The following table gives volume per atom and density for 11 crystals of space group Cmce. The values were obtained from PBE calculations performed with the unnamed code. The mean atomic mass is not a calculated result but follows directly from the chemical formula.

```
crystal	mean atomic mass (u)	volume per atom (Å³)	density (g/cm³)
Pb	207.20	37.76	9.11
Re	186.21	16.04	19.28
W	183.84	17.04	17.91
Hf	178.49	23.10	12.83
Hf4N	145.59	18.67	12.95
In	114.82	30.43	6.27
Ag	107.87	18.88	9.49
Ru	101.07	14.49	11.59
HgH	100.80	18.44	9.08
Ti	47.87	17.57	4.52
K	39.10	76.53	0.85
```

In general, the density is higher where the mean atomic mass is higher, although the trend is not strict. The tendency does not hold for Pb compared with Hf4N. Although the mean atomic mass of Pb is higher, 207.20 u as opposed to 145.59 u, its density of 9.11 g/cm³ is lower than the 12.95 g/cm³ of Hf4N.

The atoms of Pb take up more room than those of Hf4N, at 37.76 Å³ against 18.67 Å³ per atom. This accounts for the lower density of Pb, even though its atoms are heavier on average. In terms of density, Re (19.28 g/cm³) and K (0.85 g/cm³) mark the two ends of the range.